For 11 films with (001) faces, the ionisation energy, electron affinity and minimum direct gap were calculated with HSE06@PBE, using GPAW. The results are collected in the table that follows. All structures entered the calculations already relaxed, the relaxation having been done with PBEsol.

| crystal | crystal structure | film | ionisation energy (eV) | electron affinity (eV) | minimum direct gap (eV) |
|---|---|---|---|---|---|
| SiO2(001) | P4_12_12 | 15.8 Å | 9.47 | 3.761 | 5.74 |
| SiGeO4(001) | C2 | 19.0 Å | 9.70 | 4.968 | 4.74 |
| Sr2PdO3(001) | – | 13 Å, Sr at the surface | 4.14 | 2.047 | 2.24 |
| LiInO2(001) | I4_1/amd | 7.0 Å | 6.42 | 4.104 | 3.06 |
| YN(001) | rock salt | 12.1 Å | 3.93 | 2.634 | 1.30 |
| Hf3W2O10(001) | – | 8 Å, W at the surface | 4.33 | 2.979 | 1.56 |
| HfO2(001) | – | 8 Å, Hf at the surface | 6.45 | 1.681 | 4.81 |
| RbCl(001) | rock salt | 6.5 Å | 7.05 | 1.030 | 6.02 |
| SiGe(001) | C2/m | 6.7 Å, H-capped | 5.39 | 3.199 | 2.30 |
| PbI2(001) | rutile | 9.5 Å | 6.34 | 3.577 | 2.96 |
| LaNbO4(001) | I4_1/a | 8.6 Å | 8.02 | 2.049 | 5.99 |

Broadly speaking, minimum direct gap and ionisation energy increase together in this table. The trend fails for RbCl(001) against SiGeO4(001): RbCl(001) leads in minimum direct gap (6.02 eV against 4.74 eV), but its ionisation energy is lower (7.05 eV against 9.70 eV).

The largest minimum direct gap in the table belongs to RbCl(001) (6.02 eV), the smallest to YN(001) (1.30 eV). A close match in minimum direct gap does not guarantee a close match in ionisation energy. SiGeO4(001) and HfO2(001) lie at 4.74 eV and 4.81 eV in the one, yet at 9.70 eV and 6.45 eV in the other.